### Longitudinal speed of sound, Young's modulus and elastic constant C11 for a set of crystals of space group R3

This table summarises the longitudinal speed of sound, Young's modulus and elastic constant C11 of 15 crystals of space group R3. The values are not measured but were calculated with PBEsol in the unnamed code.

```
crystal,longitudinal speed of sound (km/s),Young's modulus (GPa),C11 (GPa)
TaWMoN3,6.90,516,656.5
Al3InO6,8.48,295,406.4
AlGa5N6,7.70,274,349.3
Ru4Si3C,6.61,273,390.6
MgZnSi2O6,8.61,259,432.0
MgZnGe2O6,7.15,210,353.9
MgSc2HfO6,7.03,209,304.7
Mg2TiSnO6,7.42,204,296.3
Li4TaNb2BiO12,6.01,191,208.9
Ir4SiGe3,4.67,180,316.1
MgZnSn2O6,6.24,168,289.2
La2MgHfO6,5.08,149,243.7
Li7NbO6,7.55,147,162.0
NaLiNb2O6,5.57,100,209.7
Mg2HfGeSe6,4.00,56,95.0
```

Of the crystals listed, TaWMoN3 has the highest elastic constant C11, at 656.5 GPa, and Mg2HfGeSe6 the lowest elastic constant C11, at 95.0 GPa. In general, the Young's modulus increases with the elastic constant C11, although the correspondence is not strict. MgZnSi2O6 departs from this trend. Its elastic constant C11 is higher than that of AlGa5N6 (432.0 GPa against 349.3 GPa), yet its Young's modulus is lower (259 GPa against 274 GPa). A regular decrease in the elastic constant C11 is seen when a single element is replaced by heavier members of its group: MgZnSi2O6 432.0 GPa, MgZnGe2O6 353.9 GPa, MgZnSn2O6 289.2 GPa. Separating out the 3 crystals that contain niobium gives a mean elastic constant C11 of 193.5 GPa for this group and 344.5 GPa for the others.